### Crystals of space group Imm2: calculated mean nearest-neighbour distance, maximum zone-centre phonon frequency without LO shift and minimum optical phonon frequency

All values of mean nearest-neighbour distance, maximum zone-centre phonon frequency without LO shift and minimum optical phonon frequency in the table refer to 10 crystals of space group Imm2 and were computed with UPET 0.3.1 at the PET-MAD-S 1.6 level.

| crystal | mean nearest-neighbour distance (Å) | max. phonon at Γ, no LO shift (cm⁻¹) | min. optical phonon at Γ (cm⁻¹) |
|---|---|---|---|
| AlB2PN2 | 1.60 | 1290.78 | 135.7 |
| Hf2Mo3SiCN3 | 2.16 | 671.45 | -77.3 |
| GeSn3C2 | 2.20 | 652.65 | 46.0 |
| Ti2NbCN2 | 2.13 | 622.93 | 165.0 |
| SnPb2C3 | 2.22 | 585.13 | 78.4 |
| TiTaNbN3 | 2.13 | 576.72 | -30.9 |
| Hf3Si3P8 | 2.35 | 504.73 | 44.1 |
| Al2SbAs2P | 2.46 | 378.87 | 62.6 |
| PdPtCl8 | 2.30 | 366.13 | 35.0 |
| CuAuSn2 | 2.65 | 220.71 | 41.0 |

A smaller mean nearest-neighbour distance is mostly found in crystals whose maximum zone-centre phonon frequency without LO shift is higher. Not all pairs follow the trend. For GeSn3C2, the maximum zone-centre phonon frequency without LO shift is higher than for TiTaNbN3 (652.65 cm⁻¹ against 576.72 cm⁻¹), while the mean nearest-neighbour distance of GeSn3C2 (2.20 Å) is larger than that of TiTaNbN3 (2.13 Å).

In the phonon frequencies listed in this table, negative values denote imaginary frequencies, which indicate that the structure is not stable in this form.